### Ionisation energy and electron affinity in a set of films that contain oxygen

The table lists 8 films that contain oxygen with their ionisation energy and electron affinity. All values were calculated with PBE in GPAW.

\begin{tabular}{lrrrr}
\hline
crystal & crystal structure & film & ionisation energy (eV) & electron affinity (eV) \\
\hline
HfO2(001) & – & 13 Å, O at the surface & 5.9 & 2.4 \\
LiBiO3(11-20) & R-3c & 5.5 Å & 6.7 & 6.3 \\
MgZn2O3(010) & Cmc2\_1 & 17.0 Å & 6.3 & 4.7 \\
Y2O3(0001) & R-3c & 10.1 Å & 3.5 & 1.2 \\
ScTaO4(100) & Cmmm & 6.7 Å & 7.0 & 5.6 \\
TiO2(001) & rutile & 7.4 Å & 5.7 & 4.1 \\
MgO(110) & rock salt & 7.5 Å & 4.7 & 2.8 \\
Ti2SO3(100) & – & 9 Å, S at the surface & 6.3 & 6.1 \\
\hline
\end{tabular}

On the whole, a crystal with a larger electron affinity also has a higher ionisation energy. This is a tendency, not a law. LiBiO3(11-20) is an exception. Its electron affinity is larger than that of ScTaO4(100) (6.3 eV against 5.6 eV). Yet its ionisation energy is lower: 6.7 eV against 7.0 eV. ScTaO4(100) has the highest ionisation energy in the table, at 7.0 eV. Y2O3(0001) has the lowest ionisation energy, at 3.5 eV.